The table lists change in volume per atom and distance to the site's neighbours for 9 point defects in crystals that contain tin. All values were calculated with LDA in GPAW.

| crystal | crystal structure | defect | change in volume (%) | mean distance to neighbours (Å) |
|---|---|---|---|---|
| Ag3Sn | P-6m2 | 25% Bi | 2.565 | 3.045 |
| SnSe | I4/mmm | 25% Al, +0.75% biaxial strain in the (001) plane | -5.550 | 2.778 |
| ZrSnS4 | P3m1 | 12.5% As | -0.049 | 2.777 |
| Si4GeSn3 | P2 | 25% Bi | 9.444 | 2.767 |
| PtSnS4 | P2/m | 25% As, −2.25% biaxial strain in the (001) plane | 2.611 | 2.676 |
| ZnSnSb2 | I-42d | 25% Al | -2.686 | 2.645 |
| Ge7Sn | Pmm2 | Sb-doped, cell of 32 atoms | 0.609 | 2.628 |
| Si5Sn | Imm2 | 20% Al | 3.720 | 2.462 |
| Si4Ge5Sn | Cm | B-doped, cell of 30 atoms | -2.917 | 2.106 |

The distance to the site's neighbours of Ag3Sn with 25% Bi is the largest here, at 3.045 Å. That of B-doped Si4Ge5Sn is the smallest, at 2.106 Å. No clear link between change in volume per atom and distance to the site's neighbours appears here. The 3 crystals that contain silicon have a mean distance to the site's neighbours of 2.445 Å. The others average 2.758 Å.